I calculated the volume per atom and band gap on the k-point mesh for 12 crystals that contain chromium with PBE+U, using VASP 6.6.1, and list the results below. A gap below 0.1 eV counts as zero.

| crystal | volume per atom (Å³) | gap on the k-point mesh (eV) |
|---|---|---|
| Rb2KCrF6 (Fm-3m) | 18.2 | 4.35 |
| Cr2SnO4 (Ama2) | 16.8 | 0.63 |
| Ba4Cr2Co2O9 (Fmm2) | 15.3 | 2.12 |
| CaCrOF4 (Fdd2) | 14.8 | 1.42 |
| Cr2Al2CdO7 (C2/c) | 13.3 | 1.87 |
| MnZn2CrF10 (P2_1/c) | 13.1 | 1.58 |
| LaMgCrO4 (P4/nmm) | 12.2 | 3.02 |
| BaLuCr2O6 (P1) | 11.9 | 0.64 |
| MgCrCuO4 (Pnma) | 11.1 | 0.00 |
| Li3Cr2CuF12 (P-3) | 11.0 | 0.25 |
| Cr2SbO6 (P4_2/mnm) | 10.9 | 0.00 |
| Mg6CrNi3O12 (R32) | 10.4 | 0.00 |

Crystals with a larger band gap on the k-point mesh mostly have a larger volume per atom as well. LaMgCrO4 and Cr2SnO4 go against this: LaMgCrO4 has the larger band gap on the k-point mesh of the two (3.02 eV against 0.63 eV), yet its volume per atom is smaller (12.2 Å³ against 16.8 Å³).